The minimum direct gaps listed here for 9 crystals that contain silver are calculated values (PBEsol, VASP). All crystal structures had been relaxed with r2SCAN before these calculations. The mean atomic mass follows directly from each formula and is not an output of the calculations.

```
crystal    structure  mean atomic mass (u)  minimum direct gap (eV)
Cs2TaAgS4       Fddd                    85                      2.6
Ag4WO4        I4/mmm                    75                      0.9
Rb2TaAgS4       Fddd                    73                      2.5
TaAgO3         Fd-3m                    67                      1.4
AgGaS2         I-42d                    60                      1.0
KAgGeS3         P2_1                    53                      2.0
NaAgGeS3        P2_1                    50                      1.5
LiAgGeS3        P2_1                    47                      1.7
AgTcO4        I4_1/a                    45                      1.6
```

A plot of mean atomic mass against minimum direct gap for these crystals would show scatter rather than a trend. Along LiAgGeS3 1.7 eV, NaAgGeS3 1.5 eV, KAgGeS3 2.0 eV the minimum direct gap changes direction at least once going down the group. The largest minimum direct gap belongs to Cs2TaAgS4, at 2.6 eV, and the smallest minimum direct gap to Ag4WO4, at 0.9 eV.